The work function, mean nearest-neighbour distance and surface energy of films with (110) faces from calculation

Using VASP, I obtained the work function, mean nearest-neighbour distance and surface energy of 14 films with (110) faces at the PBE level. These calculated values are listed in the table.

| crystal | crystal structure | film | work function (eV) | mean nearest-neighbour distance (Å) | surface energy (J/m²) |
|---|---|---|---|---|---|
| Zn2CuAg(110) | P4/mmm | 4.3 Å | 4.3 | 2.61 | 0.9 |
| AlNiAg(110) | I4mm | 4.2 Å | 4.3 | 2.46 | 1.2 |
| InAuSn(110) | I4mm | 7.0 Å | 4.2 | 2.90 | 0.3 |
| Li2PtSb(110) | F-43m | 9.0 Å | 4.0 | 2.63 | 0.6 |
| Fe2CoNi(110) | P4/mmm | 4.1 Å | 4.7 | 2.37 | 1.9 |
| YPdGe(110) | half-Heusler | 11.4 Å | 3.5 | 2.68 | 1.0 |
| Ti2CN(110) | P4/mmm | 10.7 Å | 3.5 | 2.08 | 1.4 |
| AgAu(110) | P4/mmm | 8.2 Å | 4.6 | 2.89 | 0.8 |
| HfPtSi(110) | half-Heusler | 6.5 Å | 4.1 | 2.55 | 2.1 |
| Cd2Ni3Sn2(110) | C2/m | 3.9 Å | 4.3 | 2.50 | 1.0 |
| NbNiSi(110) | half-Heusler | 10.0 Å | 4.5 | 2.40 | 1.8 |
| VCoSi(110) | half-Heusler | 5.7 Å | 4.4 | 2.28 | 2.7 |
| Mg4CdAg5(110) | P4/mmm | 9.5 Å | 4.1 | 2.86 | 0.8 |
| MnSb4(110) | C2/m | 11.8 Å | 4.6 | 2.68 | 0.7 |

The calculated mean nearest-neighbour distance is smallest for Ti2CN(110), with 2.08 Å, and largest for InAuSn(110), with 2.90 Å. On the whole, the mean nearest-neighbour distance falls as the surface energy rises: where the surface energy is higher, the mean nearest-neighbour distance is mostly smaller. This does not hold for HfPtSi(110) and Ti2CN(110). Although HfPtSi(110) has the higher surface energy (2.1 J/m² against 1.4 J/m²), its mean nearest-neighbour distance (2.55 Å) is larger than that of Ti2CN(110) (2.08 Å).